## Summary of lattice parameter a and density in crystals with the rock-salt structure that contain fluorine

Below are lattice parameter a and density of 11 crystals with the rock-salt structure that contain fluorine, all computed with PBE using VASP 6.6.1.

| crystal | a (Å) | density (g/cm³) |
|---|---|---|
| MoF | 4.79 | 6.95 |
| TeF | 5.48 | 5.91 |
| TlF | 5.68 | 8.11 |
| OsF | 4.92 | 11.63 |
| SeF | 5.19 | 4.64 |
| SiF | 5.02 | 2.47 |
| CaF | 5.31 | 2.62 |
| SmF | 5.22 | 7.89 |
| NaF | 4.70 | 2.69 |
| ZrF | 4.92 | 6.15 |
| HfF | 4.90 | 11.17 |

Of all entries, TlF has the largest lattice parameter a, at 5.68 Å, and NaF the smallest, at 4.70 Å. Sorting by the lattice parameter a gives no clear trend in the density. Similar lattice parameter a, different density: ZrF has 4.92 Å and 6.15 g/cm³, HfF has 4.90 Å and 11.17 g/cm³.